# Computed values of band gap, mean nearest-neighbour distance and density for crystals that contain yttrium

The table below lists the band gap, mean nearest-neighbour distance and density of 11 crystals that contain yttrium, as calculated with RPBE in SIESTA. The mean atomic mass is obtained from the formula, not from the computational results. Band gaps calculated with RPBE are usually smaller than measured ones.

| crystal | band gap (eV) | mean nearest-neighbour distance (Å) | mean atomic mass (u) | density (g/cm³) |
|---|---|---|---|---|
| YNiSb (half-Heusler) | 0.37 | 2.7671 | 89.8 | 6.9 |
| Y6ZnAg (P-6m2) | 0.00 | 3.3192 | 88.3 | 5.2 |
| CaY6Ag (P-6m2) | 0.00 | 3.5363 | 85.2 | 4.4 |
| YGeSbS4 (I-4m2) | 0.00 | 2.7534 | 58.8 | 4.0 |
| YFeSi (P4/nmm) | 0.00 | 2.5399 | 57.6 | 5.3 |
| YTiSi (P4/nmm) | 0.00 | 2.8142 | 55.0 | 4.3 |
| YGa3N4 (Pm) | 1.13 | 2.0110 | 44.3 | 5.3 |
| LaYSc2O6 (R3) | 4.07 | 2.1714 | 41.4 | 4.5 |
| Y2ScAlN4 (P2/m) | 0.37 | 2.2798 | 38.2 | 5.0 |
| YScO3 (R3) | 4.28 | 2.1538 | 36.4 | 4.3 |
| YSc2AlO6 (R3) | 4.36 | 2.0301 | 30.2 | 4.2 |

A larger band gap is usually accompanied by a smaller mean nearest-neighbour distance in this table. An exception is YNiSb compared with YFeSi. Its band gap is larger: 0.37 eV versus 0.00 eV. Its mean nearest-neighbour distance is larger: 2.7671 Å versus 2.5399 Å. The extremes of the mean nearest-neighbour distance in this set are CaY6Ag, at 3.5363 Å, and YGa3N4, at 2.0110 Å, the former being the largest and the latter the smallest.